### Band gap and ionisation energy of films with (100) faces

The data cover 13 films with (100) faces. For each one the table gives the band gap and ionisation energy. We calculated them with PBE+D3(BJ), using GPAW. The structures used here come from an earlier relaxation with PBEsol.

| crystal | crystal structure | film | band gap (eV) | ionisation energy (eV) |
|---|---|---|---|---|
| Mg3H2Cl2F2(100) | – | 7 Å, F at the surface | 4.7 | 6.747 |
| Mg3H2Br2Cl2(100) | – | 7 Å, Br at the surface | 4.1 | 7.318 |
| MgSiO3(100) | C2/m | 20.7 Å | 3.4 | 6.526 |
| GeSnO4(100) | P-42_1m | 4.6 Å | 2.5 | 8.213 |
| Mg3H2I2Cl2(100) | – | 7 Å, I at the surface | 2.5 | 5.668 |
| SiGeO4(100) | Cmmm | 9.1 Å | 2.4 | 7.669 |
| Ga2O3(100) | C2/m | 11.9 Å | 2.2 | 7.157 |
| ZnSiN2(100) | Pna2_1 | 10.5 Å | 2.1 | 5.532 |
| MgPbO2(100) | P4/nmm | 8.0 Å | 1.8 | 4.827 |
| Cu2GeSe3(100) | Imm2 | 4.0 Å | 0.5 | 4.703 |
| Al2InAsP2(100) | Imm2 | 6.0 Å | 0.5 | 5.398 |
| Mg4ZnO5(100) | – | 13 Å, Mg at the surface | 0.2 | 4.270 |
| Al5AsP4(100) | I-4 | 4.4 Å | 0.2 | 5.154 |

The 3 crystals that contain chlorine have a mean band gap of 3.8 eV. The others have a mean of 1.6 eV. The table shows a trend. Where the ionisation energy is higher, the band gap is mostly larger. The trend does not hold for GeSnO4(100) and Mg3H2Cl2F2(100). Ionisation energy: 8.213 eV for GeSnO4(100), 6.747 eV for Mg3H2Cl2F2(100). Band gap: 2.5 eV for GeSnO4(100), 4.7 eV for Mg3H2Cl2F2(100). So GeSnO4(100) has the higher ionisation energy, but its band gap is smaller.